The table lists the formation energy, mean nearest-neighbour distance and density of 12 crystals of four elements, calculated with r2SCAN+rVV10 in VASP.

| crystal | structure | formation energy (eV/atom) | mean nearest-neighbour distance (Å) | density (g/cm³) |
|---|---|---|---|---|
| NaMgBO3 | C2/c | -2.70 | 1.68 | 3.0 |
| InB5P3N3 | Amm2 | 0.05 | 1.64 | 3.1 |
| ZrSi4Ge2C3 | Imm2 | 0.07 | 2.02 | 4.4 |
| Ti2VMoSi8 | C222 | -0.50 | 2.49 | 4.8 |
| Ge6Te2Se3S | C2/m | -0.10 | 2.78 | 5.8 |
| ZnCdCuO3 | P4mm | -0.87 | 2.03 | 6.4 |
| Pb4Sb2Te2S5 | R-3m | -0.52 | 2.96 | 6.9 |
| GeBi3SbSe7 | P3m1 | -0.36 | 2.85 | 6.9 |
| Ga2GeBi2Te7 | P3m1 | -0.18 | 2.92 | 7.0 |
| HfNbW2Se8 | Pmm2 | -0.83 | 2.56 | 8.0 |
| ReSnTe3S | P3m1 | 0.08 | 2.90 | 8.0 |
| Ta2NbVC4 | Pmm2 | -0.66 | 2.18 | 10.8 |

Across the table, the mean nearest-neighbour distance and the formation energy vary without a recognizable connection. The formation energy ranges from -2.70 eV/atom for NaMgBO3 to 0.08 eV/atom for ReSnTe3S.